Calculated volume per atom and density of crystals of space group P6_3/mmc that contain oxygen

The following volume per atom and density of 17 crystals of space group P6_3/mmc that contain oxygen come from calculations I ran in MACE with MACE-MPA-0. Unlike the other columns, the mean atomic mass is fixed by the formula.

\begin{tabular}{lrrr}
\hline
crystal & volume per atom (Å³) & density (g/cm³) & mean atomic mass (u) \\
\hline
Cs2O & 32.036 & 4.9 & 94 \\
Ba3Nb2PbO9 & 17.518 & 6.0 & 63 \\
Ba3SrTa2O9 & 17.133 & 6.5 & 67 \\
Ba3CaTa2O9 & 16.057 & 6.6 & 64 \\
SrSnO3 & 15.696 & 5.4 & 51 \\
InAgO2 & 15.572 & 6.8 & 64 \\
InAuO2 & 15.566 & 9.2 & 86 \\
InCuO2 & 14.398 & 6.1 & 53 \\
Ba3LiRu2O9 & 14.324 & 5.9 & 51 \\
LaAlO3 & 13.806 & 5.1 & 43 \\
YFeO3 & 13.222 & 4.8 & 39 \\
LiAgO & 11.692 & 6.2 & 44 \\
CoAgO2 & 11.510 & 7.2 & 50 \\
MgO & 11.237 & 3.0 & 20 \\
NaTaO2 & 10.971 & 8.9 & 59 \\
LiNbO2 & 10.154 & 5.4 & 33 \\
LiTaO2 & 9.857 & 9.3 & 55 \\
\hline
\end{tabular}

Crystals with a higher mean atomic mass mostly have a larger volume per atom as well. LiTaO2 goes against this. Its mean atomic mass is higher than that of LaAlO3 (55 u against 43 u), yet its volume per atom is smaller (9.857 Å³ against 13.806 Å³). I see the same kind of exception when comparing InAuO2 with Ba3Nb2PbO9. The mean atomic mass of InAuO2 is higher, 86 u against 63 u, yet the volume per atom of InAuO2 is smaller, 15.566 Å³ against 17.518 Å³ for Ba3Nb2PbO9. Down the group, the volume per atom shows no steady trend: InCuO2 14.398 Å³, InAgO2 15.572 Å³, InAuO2 15.566 Å³. I find the largest value of volume per atom for Cs2O, 32.036 Å³, and the smallest for LiTaO2, 9.857 Å³.